**Crystals of space group I4/mmm that contain tungsten: elastic constant C11, shear modulus, maximum zone-centre phonon frequency without LO shift and elastic constant C12**

Calculations with PET-MAD-S 1.6 in UPET gave the elastic constant C11, shear modulus, maximum zone-centre phonon frequency without LO shift and elastic constant C12 of 9 crystals of space group I4/mmm that contain tungsten, which are collected in this table.

| crystal | C11 (GPa) | shear modulus (GPa) | max. phonon at Γ, no LO shift (cm⁻¹) | C12 (GPa) |
|---|---|---|---|---|
| TaW6 | 377.16 | 114.2 | 198.2 | 140.6 |
| Ta2NbW5 | 303.79 | 83.8 | 217.1 | 129.4 |
| Nb2W3 | 300.26 | 77.9 | 218.4 | 119.1 |
| WGe2 | 319.91 | 138.1 | 264.8 | 104.3 |
| Al4CuW | 122.46 | 53.9 | 378.2 | 90.1 |
| Ti2Al12WMo | 292.11 | 88.9 | 419.1 | 25.1 |
| WSi2 | 379.76 | 176.9 | 447.0 | 117.9 |
| Ta2W3CN4 | 594.89 | 104.5 | 667.9 | 331.1 |
| TiTa2W2C5 | 503.00 | 167.1 | 676.7 | 279.4 |

The elastic constant C11 tended to follow the elastic constant C12. Crystals whose elastic constant C12 was higher generally showed a higher elastic constant C11. Ta2NbW5 and WSi2 went against this. With an elastic constant C12 of 129.4 GPa, Ta2NbW5 exceeded WSi2, at 117.9 GPa, yet the elastic constant C11 of Ta2NbW5 was 303.79 GPa and thus lower than the 379.76 GPa of WSi2. The calculated elastic constant C11 was highest for Ta2W3CN4 (594.89 GPa) and lowest for Al4CuW (122.46 GPa). Splitting the table into the 4 crystals that contain tantalum and the rest gave mean elastic constants C11 of 444.71 GPa and 282.90 GPa.